Table of formation energy, mean nearest-neighbour distance and density for crystals that contain indium

Below are formation energy, mean nearest-neighbour distance and density of 8 crystals that contain indium. All values were calculated with LDA using VASP 6.6.1.

\begin{tabular}{lrrrr}
\hline
crystal & structure & formation energy (eV/atom) & mean nearest-neighbour distance (Å) & density (g/cm³) \\
\hline
InCuO & Cmme & -0.60 & 1.97 & 6.63 \\
In5AsP4 & R3m & -0.21 & 2.53 & 5.07 \\
AlGa4In3Sb8 & R3m & -0.08 & 2.66 & 5.59 \\
Ga4InAs5 & R3m & -0.28 & 2.44 & 5.51 \\
AlIn2P3 & P3m1 & -0.33 & 2.43 & 4.17 \\
GaIn2AsP2 & P-3m1 & -0.04 & 2.65 & 6.25 \\
InPd7 & Fm-3m & -0.24 & 2.75 & 12.16 \\
Y3AlGaIn3N8 & Cm & -0.95 & 2.23 & 7.06 \\
\hline
\end{tabular}

Density and formation energy look unrelated across these entries. Averaged over the 3 crystals that contain phosphorus, the density is 5.16 g/cm³. The remaining entries average 7.39 g/cm³.